The table collects PBE results from CP2K for the effective electron mass and band gap of 8 crystals that contain oxygen. A relaxation with PBEsol provides the crystal structures used here.

```
crystal     structure  electron mass (mₑ)  band gap (eV)
YScO3            P3m1                 1.0           3.69
Ba2WTeO8          I-4                 1.0           3.27
Ta3NbO10         Amm2                 0.9           2.73
Ba2ZrTiO6        Amm2                 0.7           2.72
HfSiGeSnO8       Imm2                 0.3           1.87
KCrAs2O7           C2                 0.7           1.58
ZnIn4CdO8       F-43m                 0.2           1.17
HfGeO4          P-4m2                 0.3           1.14
```

The largest band gap belongs to YScO3, with 3.69 eV. At the other end, the band gap of HfGeO4 is smallest, with 1.14 eV. Crystals with a larger effective electron mass tend to have a larger band gap as well, although the trend is not strict. The tendency does not hold for KCrAs2O7 and HfSiGeSnO8. With an effective electron mass of 0.7 mₑ, KCrAs2O7 exceeds HfSiGeSnO8 (0.3 mₑ) in this respect, but its band gap of 1.58 eV is smaller than that of HfSiGeSnO8, which is 1.87 eV. Measured band gaps are usually larger than those that PBE gives.